**Substitution energy, density of states near the Fermi level and distance to the site's neighbours of copper-doped crystals**

The following table holds 9 copper-doped crystals. For each of them the substitution energy, density of states near the Fermi level and distance to the site's neighbours were calculated with PBE, and the program used was GPAW.

| crystal | crystal structure | defect | substitution energy (eV) | DOS within 0.4 eV of the Fermi level (states/eV per atom) | mean distance to neighbours (Å) |
|---|---|---|---|---|---|
| NaAlGe | P4/nmm | Cu-doped, cell of 24 atoms | 0.831 | 0.235 | 2.4668 |
| LaAl2Ru2B | P4/mmm | Cu-doped, cell of 24 atoms | 1.701 | 0.479 | 2.0965 |
| NiSbS | P2_13 | Cu-doped, cell of 24 atoms | 0.667 | 0.419 | 2.5541 |
| LiAg2 | P-3m1 | Cu-doped, cell of 27 atoms | 0.442 | 0.280 | 2.8047 |
| CoNi3Si8 | Pmmm | Cu-doped, cell of 24 atoms | 1.917 | 0.256 | 2.4094 |
| NbSiAs | P4/nmm | Cu-doped, cell of 24 atoms | 0.965 | 0.338 | 2.5655 |
| CoSi2 | fluorite | Cu-doped, cell of 24 atoms | 1.409 | 0.290 | 2.4096 |
| Co3NiSi8 | Pmmm | Cu-doped, cell of 24 atoms | 1.659 | 0.214 | 2.4009 |
| GaCo | CsCl type | Cu-doped, cell of 32 atoms | 0.553 | 0.596 | 2.5283 |

If we compare two crystals, the one with the larger distance to the site's neighbours will in most cases have the lower substitution energy. Cu-doped NbSiAs and Cu-doped GaCo go against this. Although Cu-doped NbSiAs has the larger distance to the site's neighbours of the two (2.5655 Å and 2.5283 Å), its substitution energy of 0.965 eV is higher than the 0.553 eV of Cu-doped GaCo. The distance to the site's neighbours is largest for Cu-doped LiAg2, at 2.8047 Å, and smallest for Cu-doped LaAl2Ru2B, at 2.0965 Å.